# Data on maximum atomic spin moment and formation energy for crystals that contain nitrogen

Calculations with PBEsol in Quantum ESPRESSO gave the maximum atomic spin moment and formation energy shown here for 7 crystals that contain nitrogen.

```
crystal      structure  max. spin moment of an atom (μB)  formation energy (eV/atom)
VW3N4             P3m1                             0.112                      -0.425
SrCoNO2         P4/mmm                             0.360                      -1.116
Hf2Nb2CrN5         R3m                             1.839                      -1.379
TiCrN2          P4/nmm                             1.953                      -1.257
Ta2Nb2CrN5        C2/m                             2.089                      -1.040
Hf4TiCrC2N4       Amm2                             2.194                      -1.405
KMnCuN2          P-4m2                             2.471                       0.005
```

Hf4TiCrC2N4 has the lowest formation energy in the table, at -1.405 eV/atom. The highest formation energy, 0.005 eV/atom, is found for KMnCuN2. Sorting the entries by formation energy does not bring the maximum atomic spin moment into any clear order.